The table lists formation energy, mean nearest-neighbour distance and density for 15 crystals that contain nitrogen, calculated with SevenNet-l3i5 in SevenNet 0.13.0. The column for mean atomic mass is taken from the formula, not from the calculations.

| crystal | structure | formation energy (eV/atom) | mean nearest-neighbour distance (Å) | mean atomic mass (u) | density (g/cm³) |
|---|---|---|---|---|---|
| HfTaN2 | P-6m2 | -1.46 | 2.2241 | 96.9 | 14.316 |
| WMoN2 | P-3m1 | -0.31 | 2.1978 | 77.0 | 12.410 |
| HfWMo2N4 | P2/m | -0.62 | 2.1971 | 76.3 | 12.022 |
| CrWN2 | I4mm | -0.14 | 2.0095 | 66.0 | 10.065 |
| Zr3N2 | R-3m | -1.44 | 2.3028 | 60.3 | 6.831 |
| RbTaCuN2 | P-4m2 | -0.24 | 2.2714 | 71.6 | 6.483 |
| Ti2InN | R3m | -1.10 | 2.3213 | 56.1 | 6.372 |
| AlIn5N6 | R3 | -0.17 | 2.0596 | 57.1 | 6.295 |
| AlGaIn2N4 | Cm | -0.40 | 1.9916 | 47.8 | 5.887 |
| Ge3N4 | I-43d | -0.04 | 1.8640 | 39.1 | 5.604 |
| AlGa5N6 | P31m | -0.67 | 1.9393 | 38.3 | 5.512 |
| Nb3Ga3N8 | Pm | -0.53 | 1.9512 | 42.9 | 5.012 |
| Si3N4 | P6_3/m | -1.14 | 1.7443 | 20.0 | 3.135 |
| MgSiN2 | Pna2_1 | -1.21 | 1.8356 | 20.1 | 3.075 |
| Al4PN3 | Pm | -1.02 | 1.9571 | 22.6 | 3.000 |

The density ranges from 3.000 g/cm³ for Al4PN3 up to 14.316 g/cm³ for HfTaN2. The mean atomic mass and the density tend to rise together: a higher mean atomic mass usually comes with a higher density. An exception appears with Al4PN3 (mean atomic mass 22.6 u, density 3.000 g/cm³) and Si3N4 (mean atomic mass 20.0 u, density 3.135 g/cm³): the crystal with the higher mean atomic mass, Al4PN3, has the lower density. Density is mean atomic mass over volume per atom, so the larger volume per atom of Al4PN3 (12.5 Å³ against 10.6 Å³ for Si3N4) makes it less dense than Si3N4 despite its heavier atoms. Averaged over the 3 crystals that contain tungsten, the density is 11.499 g/cm³, against 5.960 g/cm³ for the rest.